### Crystals that contain molybdenum: calculated density, mean nearest-neighbour distance and formation energy

Below, 9 crystals that contain molybdenum are listed together with their density, mean nearest-neighbour distance and formation energy, which were obtained from PET-OMat-S calculations in UPET. The mean atomic mass in the table is not a result of the calculations but follows from the formula. These calculations do not establish that all of the crystals can be made. Some of them exist only on paper.

```
crystal,structure,density (g/cm³),mean nearest-neighbour distance (Å),formation energy (eV/atom),mean atomic mass (u)
Ni2Mo3Si10,I4/mmm,5.2,2.417,-0.214,45.74
NbMo3Si3Ge,Pm,7.2,2.527,-0.243,67.21
TiNb3Mo2C3,P3m1,7.6,2.156,-0.426,61.61
Mo6Si2Ge,P-62m,8.7,2.572,-0.138,78.28
WMoSi2Ge2,Amm2,9.2,2.650,-0.186,80.20
Ni4WMo,C2/m,11.5,2.552,-0.088,85.76
Nb2PtIrMo4,Pm,12.3,2.587,-0.214,119.61
TaW2Mo2C5,P3m1,12.4,2.200,-0.218,80.06
W3Mo,Cmmm,16.7,2.749,-0.004,161.87
```

Where the mean nearest-neighbour distance is larger, the formation energy is mostly higher too. Against the trend, a larger mean nearest-neighbour distance is found for WMoSi2Ge2 than for Ni4WMo (2.650 Å and 2.552 Å), whereas the formation energy of WMoSi2Ge2 is lower: -0.186 eV/atom, compared with -0.088 eV/atom.